Lattice parameter a and band gap computed for crystals of space group P-42m that contain iodine

For 7 crystals of space group P-42m that contain iodine, the table gives the lattice parameter a and band gap as calculated in VASP at the PBE level. The column for mean atomic mass comes from the formula, not from the calculations.

```
crystal     a (Å)  band gap (eV)  mean atomic mass (u)
NaCuAg2I4  6.6844          1.409                 101.2
Na2CuAgI4  6.6427          1.774                  90.6
BaLi2I4    6.5625          3.692                  94.1
Li2HgI4    6.5347          1.626                 103.2
CaLi2I4    6.5224          4.053                  80.2
Li2MgI4    6.5133          3.648                  78.0
Cu2HgI4    6.1651          0.277                 119.3
```

No clear trend links the band gap to the lattice parameter a across these crystals.